### Crystals that contain tungsten compared by Debye temperature and density

The table lists the Debye temperature and density of 11 crystals that contain tungsten, which we calculate with PET-OMat-S in UPET.

| crystal | structure | elastic Debye temperature (K) | density (g/cm³) |
|---|---|---|---|
| Ta3W | P4/mmm | 198.93 | 17.1 |
| VW2MoSi8 | Cmmm | 619.52 | 7.6 |
| Co5RuW2 | Amm2 | 465.16 | 13.1 |
| V3Al2WC2 | P3m1 | 594.39 | 6.9 |
| HfWB | P3m1 | 318.11 | 13.9 |
| W2TeO9 | P4/mmm | 621.75 | 6.2 |
| WMoGe | R3m | 302.02 | 12.2 |
| CoW2Si | F-43m | 283.71 | 13.5 |
| WN | NiAs type | 437.41 | 16.1 |
| W3SiC4 | P-43m | 301.52 | 10.5 |
| NbW2Si3Ge3 | I4mm | 497.36 | 9.4 |

The Debye temperature mostly decreases as the density increases: a higher density usually comes with a lower Debye temperature. Compared with W3SiC4, WN has a higher density (16.1 g/cm³ against 10.5 g/cm³) but a higher Debye temperature (437.41 K against 301.52 K), contrary to the trend. With 17.1 g/cm³, Ta3W tops the table in density, and W2TeO9 comes last with 6.2 g/cm³.